The outward shift of the neighbours, defect formation energy and maximum shift of a host atom of point defects in crystals that contain silver

Here we collect 6 point defects in crystals that contain silver and list their outward shift of the neighbours, defect formation energy and maximum shift of a host atom. All values were calculated with r2SCAN+D3(BJ), using the unnamed plane-wave code.

| crystal | crystal structure | defect | mean outward shift of neighbours (Å) | defect formation energy (eV) | max. shift of a host atom (Å) |
|---|---|---|---|---|---|
| AgCNO | Cmcm | N-on-C antisite, cell of 32 atoms | -0.559 | 1.298 | 0.76 |
| Cu3AgO2 | R-3m | Ag vacancy, cell of 23 atoms | -0.289 | 0.711 | 0.29 |
| Nb3Ag | P2/m | Ag vacancy, cell of 31 atoms | -0.041 | 2.539 | 0.19 |
| In4CuAg | I422 | In-on-Cu antisite, cell of 24 atoms | 0.130 | 0.385 | 0.15 |
| Mg4Ag3Au | Im-3m | Mg-on-Ag antisite, cell of 64 atoms | 0.079 | 0.453 | 0.14 |
| BaAgBi | P6_3/mmc | Ag vacancy, cell of 23 atoms | -0.060 | 0.423 | 0.06 |

In most cases, going to a crystal with a higher defect formation energy also brings a larger maximum shift of a host atom. The tendency does not hold everywhere. Take the Ag vacancy in Nb3Ag and the N-on-C antisite in AgCNO: the Ag vacancy in Nb3Ag has the higher defect formation energy, 2.539 eV against 1.298 eV, but its maximum shift of a host atom of 0.19 Å is smaller than the 0.76 Å of the N-on-C antisite in AgCNO. If we sort the table by defect formation energy, the Ag vacancy in Nb3Ag comes out on top with 2.539 eV and the In-on-Cu antisite in In4CuAg at the bottom with 0.385 eV.

Each defect is taken as neutral, and any atom added or removed is exchanged with the pure element.